## Films that contain sulfur: calculated ionisation energy, band gap and electron affinity

For 16 films that contain sulfur, the ionisation energy, band gap and electron affinity were calculated with VASP at the r2SCAN level. The results are given in the table. The calculations were based on structures relaxed in advance with PBE.

| crystal | crystal structure | film | ionisation energy (eV) | band gap (eV) | electron affinity (eV) |
|---|---|---|---|---|---|
| La2Se2S(11-20) | P-6m2 | 9.3 Å | 4.1 | 1.549 | 2.512 |
| ScTlS2(11-20) | P6_3/mmc | 9.5 Å | 4.4 | 1.760 | 2.680 |
| Bi2SO2(101) | I4/mmm | 11.1 Å | 5.0 | 2.070 | 2.929 |
| Mg2SeS(11-20) | R3m | 10.3 Å | 6.4 | 3.385 | 3.022 |
| Pb3Se2S(11-20) | P-3m1 | 4.3 Å | 5.0 | 1.931 | 3.099 |
| Pb5TeS4(010) | C2/m | 8.6 Å | 4.9 | 1.571 | 3.326 |
| SnPbSeS(11-20) | R3m | 8.5 Å | 4.7 | 1.265 | 3.426 |
| ZnCdSeS(11-20) | P3m1 | 4.1 Å | 6.4 | 2.922 | 3.451 |
| Mg4ZnS5(100) | C2/m | 15.9 Å | 5.2 | 1.691 | 3.503 |
| PbS(10-10) | P6_3mc | 10.7 Å | 5.1 | 1.107 | 4.012 |
| CuInS2(110) | I-42d | 5.9 Å | 5.3 | 1.153 | 4.194 |
| In2SeS(100) | Pmn2_1 | 8.2 Å | 6.0 | 1.660 | 4.320 |
| LiCrSeS(11-20) | R3m | 7.2 Å | 5.1 | 0.376 | 4.692 |
| ScInS3(010) | Cm | 7.6 Å | 6.7 | 1.862 | 4.832 |
| TiSnS4(110) | Imma | 7.6 Å | 6.4 | 0.836 | 5.599 |
| In2S3(0001) | R-3c | 11.9 Å | 7.1 | 1.246 | 5.860 |

- Where the electron affinity is larger, the ionisation energy is mostly higher too.
- Not every pair fits. For PbS(10-10) the electron affinity is 4.012 eV and the ionisation energy is 5.1 eV. For Mg2SeS(11-20) they are 3.022 eV and 6.4 eV. The ionisation energy of PbS(10-10) is lower, although its electron affinity is larger.
- For LiCrSeS(11-20) relative to ZnCdSeS(11-20), too, the tendency is not observed. With 4.692 eV against 3.451 eV, the electron affinity of LiCrSeS(11-20) is larger, whereas its ionisation energy of 5.1 eV is lower than the value of 6.4 eV found for ZnCdSeS(11-20).